# Crystals that contain vanadium: density of states near the Fermi level and maximum zone-centre phonon frequency without LO shift

Below are 14 crystals that contain vanadium. For each, the table gives density of states near the Fermi level and maximum zone-centre phonon frequency without LO shift as calculated with PBE in GPAW.

```
crystal               DOS within 0.2 eV of the Fermi level (states/eV per atom)  max. phonon at Γ, no LO shift (cm⁻¹)
ScV4N5 (P4/mmm)                                                             0.6                                   753
V2RuRe (Heusler)                                                            1.0                                   241
VW2Si4Ge2 (Fmmm)                                                            0.3                                   401
VSi (Cmmm)                                                                  0.7                                   423
NbVN2 (Pmm2)                                                                0.1                                   612
TaV2W (Heusler)                                                             1.3                                   251
VNiSi (half-Heusler)                                                        1.3                                   323
Ti3VSi2Ge2 (Pmmm)                                                           0.7                                   357
VNi2 (I4/mmm)                                                               0.8                                   267
VAlC2 (P3m1)                                                                0.2                                   773
NbV (Cmmm)                                                                  1.6                                   224
VW (Cmmm)                                                                   0.9                                   273
V2Co (antifluorite)                                                         1.8                                   243
VMn (CsCl type)                                                             0.4                                   250
```

The maximum zone-centre phonon frequency without LO shift of VAlC2 is 773 cm⁻¹, the highest here. The maximum zone-centre phonon frequency without LO shift of NbV is 224 cm⁻¹, the lowest here. The maximum zone-centre phonon frequency without LO shift mostly runs against the density of states near the Fermi level. A higher density of states near the Fermi level tends to mean a lower maximum zone-centre phonon frequency without LO shift. VNiSi goes against this: its density of states near the Fermi level is higher than that of VMn (1.3 states/eV per atom against 0.4 states/eV per atom), yet its maximum zone-centre phonon frequency without LO shift is higher (323 cm⁻¹ against 250 cm⁻¹). ScV4N5 and VW2Si4Ge2 do not follow the trend either. The density of states near the Fermi level of ScV4N5 (0.6 states/eV per atom) is higher than that of VW2Si4Ge2 (0.3 states/eV per atom), but the maximum zone-centre phonon frequency without LO shift of ScV4N5 (753 cm⁻¹) is higher than the maximum zone-centre phonon frequency without LO shift of VW2Si4Ge2 (401 cm⁻¹).